The following table presents calculated values of the surface energy and density of states near the Fermi level for 13 films that contain germanium. The calculations were performed in GPAW with r2SCAN.

| crystal | crystal structure | film | surface energy (J/m²) | DOS within 0.2 eV of the Fermi level (states/eV per atom) |
|---|---|---|---|---|
| Hf2Ge(101) | I4/mcm | 6.1 Å | 2.142 | 0.83 |
| PtIrGe2(100) | Pmn2_1 | 3.7 Å | 1.138 | 0.65 |
| TiNiGe2(010) | Pmn2_1 | 11.5 Å | 1.160 | 0.50 |
| TiNbSi2Ge2(100) | C2 | 4.3 Å | 1.456 | 0.48 |
| TiGe2(010) | Fddd | 10.7 Å | 1.345 | 0.47 |
| PtGe(001) | Pnma | 6.1 Å | 1.163 | 0.47 |
| LaRhGe3(100) | I4mm | 8.8 Å | 1.034 | 0.45 |
| LiPd2Ge(110) | Heusler | 4.2 Å | 0.860 | 0.41 |
| ZrTiSi2Ge2(100) | C2 | 4.4 Å | 1.259 | 0.38 |
| CaSiGe(11-20) | R3m | 7.8 Å | 1.034 | 0.37 |
| GePb3C2(11-20) | P3m1 | 7.8 Å | 0.642 | 0.35 |
| Si2GeSnC2(010) | Cm | 5.1 Å | 1.513 | 0.34 |
| CoIrSiGe(001) | P2_1 | 4.7 Å | 1.359 | 0.33 |

Within this table, the density of states near the Fermi level and the surface energy show no clear relation to each other. Of the crystals in the table, Hf2Ge(101) has the highest surface energy (2.142 J/m²) and GePb3C2(11-20) the lowest (0.642 J/m²).